# Crystals that contain hydrogen: effective electron mass, band gap and density

The following table gives the effective electron mass, band gap and density of 10 crystals that contain hydrogen, as calculated with rev-vdW-DF2 in VASP.

| crystal | structure | electron mass (mₑ) | band gap (eV) | density (g/cm³) |
|---|---|---|---|---|
| SrGaSiH | P3m1 | 0.27 | 0.429 | 4.169 |
| TeH2O4 | P2_12_12_1 | 0.58 | 1.494 | 4.052 |
| CdH2O2 | P-3m1 | 0.31 | 1.611 | 4.845 |
| TeH2O3 | P1 | 0.81 | 3.279 | 4.500 |
| H2Se | P4_2nm | 0.28 | 3.322 | 2.705 |
| As2PH5O10 | P-1 | 0.57 | 3.480 | 3.275 |
| H2SeO3 | P1 | 1.18 | 4.178 | 3.263 |
| H2S | P4_2nm | 0.36 | 4.390 | 1.325 |
| H2O | P4_2nm | 0.45 | 5.457 | 1.628 |
| Si2H2O3 | R-3 | 1.25 | 6.132 | 2.024 |

Of the crystals in the table, CdH2O2 had the highest density, at 4.845 g/cm³, and H2S the lowest, at 1.325 g/cm³. In most cases, a larger band gap was accompanied by a lower density. A comparison of CdH2O2 and SrGaSiH gave a contrary result: CdH2O2 had a larger band gap (1.611 eV, against 0.429 eV for SrGaSiH), but its density was higher (4.845 g/cm³, against 4.169 g/cm³).